Calculated density of states near the Fermi level and work function of films with (111) faces

This table gives density of states near the Fermi level and work function for 7 films with (111) faces. They were computed in GPAW at the SCAN level. Geometries were taken from a prior relaxation with PBE.

| crystal | crystal structure | film | DOS within 0.2 eV of the Fermi level (states/eV per atom) | work function (eV) |
|---|---|---|---|---|
| Rh(111) | – | 9 Å, Rh at the surface | 1.48 | 5.13 |
| PtRh(111) | – | 9 Å, Pt at the surface | 1.47 | 5.60 |
| CuRh(111) | – | 9 Å, Cu at the surface | 1.16 | 4.72 |
| Ti4Ni3W2(111) | – | 10 Å, W at the surface | 1.08 | 4.79 |
| ZrIr3(111) | – | 9 Å, Ir at the surface | 1.03 | 4.80 |
| Zr2Cd3Ir3(111) | – | 9 Å, Cd at the surface | 0.44 | 4.33 |
| Ag(111) | fcc | 4.8 Å | 0.28 | 4.65 |

A higher density of states near the Fermi level is, as a rule, accompanied by a larger work function. CuRh(111) and ZrIr3(111) go against this tendency. The density of states near the Fermi level of CuRh(111) is higher (1.16 states/eV per atom against 1.03 states/eV per atom), yet its work function is smaller: 4.72 eV against 4.80 eV.

The highest density of states near the Fermi level in the table belongs to Rh(111), at 1.48 states/eV per atom, and the lowest to Ag(111), at 0.28 states/eV per atom. Of the crystals, 3 contain rhodium. Their mean density of states near the Fermi level is 1.37 states/eV per atom, compared with 0.71 states/eV per atom for the remainder.